# Calculated values of maximum gap near the Fermi level, substitution energy and change in volume per atom for antimony-doped crystals

We calculated the maximum gap near the Fermi level, substitution energy and change in volume per atom of 11 antimony-doped crystals with PBEsol, running VASP, and the values are set out in the table below.

```
crystal,crystal structure,defect,max. gap near the Fermi level (eV),substitution energy (eV),change in volume (%)
Al2Se3,R3,"Sb-doped, cell of 40 atoms",1.24,1.86,2.129
ZnSnP2,I-42d,"Sb-doped, cell of 32 atoms",0.32,1.27,0.655
MgCdSeS,Pmm2,"Sb-doped, cell of 24 atoms",0.67,3.33,2.368
Mg3Ag2Te4,P-43m,"Sb-doped, cell of 36 atoms",0.66,1.74,-0.214
ZrHfS4,P2_1/m,"Sb-doped, cell of 24 atoms",0.66,4.82,1.247
GaP,zinc blende,"Sb-doped, cell of 32 atoms",1.22,1.00,2.239
Li2GePbSe4,I-4,"Sb-doped, cell of 32 atoms",0.41,1.40,-0.600
Ga5BAs6,Pmm2,"Sb-doped, cell of 24 atoms",0.25,0.69,2.064
ZrTi2Pb3O9,Pm,"Sb-doped, cell of 30 atoms",2.21,1.19,-0.116
Si5SnC6,R3,"Sb-doped, cell of 48 atoms",2.19,2.18,0.113
Zn3CdSeS3,R3m,"Sb-doped, cell of 32 atoms",1.11,2.69,1.276
```

The highest substitution energy in the table was that of Sb-doped ZrHfS4, 4.82 eV, and the lowest was that of Sb-doped Ga5BAs6, 0.69 eV. No clear relation between the maximum gap near the Fermi level and the substitution energy appeared in this table. Splitting the table into the 3 crystals that contain sulfur and the rest gave mean values of the substitution energy of 3.61 eV and 1.42 eV, respectively. The defects were neutral, and their energies referred to atoms exchanged with the pure elements.